# Crystals that contain chromium and their formation energy and net spin moment per atom

Below, the table shows the formation energy and net spin moment per atom of 16 crystals that contain chromium, as we calculate them with PBE+U in VASP. The formula of each crystal fixes its mean atomic mass, so this column is not a result of the calculations.

```
crystal      structure  formation energy (eV/atom)  mean atomic mass (u)  net moment per atom (μB)
Ta2Mn2Cr2O9       C2/c                       -2.62                    48                     1.200
MnCrAgO4          Cmcm                       -1.53                    40                     0.857
LiCr2F7           C2/c                       -3.08                    24                     0.600
V2CrCuO6            C2                       -2.10                    31                     0.500
NaCr3Ni2O8          Cm                       -1.84                    30                     0.500
NaCrFeF6            P1                       -2.92                    27                     0.481
V2Mn2CrO8         Cmce                       -2.26                    30                     0.462
CrFeNi4O8         C2/m                       -1.42                    34                     0.429
Ba2MgCr3O9        Fmm2                       -2.38                    40                     0.400
K2CrCdF7          Imma                       -2.97                    34                     0.273
Y2CrAg3F12          P3                       -2.96                    43                     0.167
Ba3Mn2CrO9         R3m                       -2.51                    48                     0.133
CrGa3Ni2O8          P1                       -1.96                    36                     0.000
Sc2Cr2Fe2O9       Pbam                       -2.44                    30                     0.000
KBaCrO3           Cmce                       -2.27                    46                     0.000
Na2Cr3BiO8        R-3m                       -2.05                    38                     0.000
```

In this table, the net spin moment per atom and the mean atomic mass show no clear relation. The 4 crystals that contain manganese have a mean net spin moment per atom of 0.663 μB, while the others average 0.279 μB.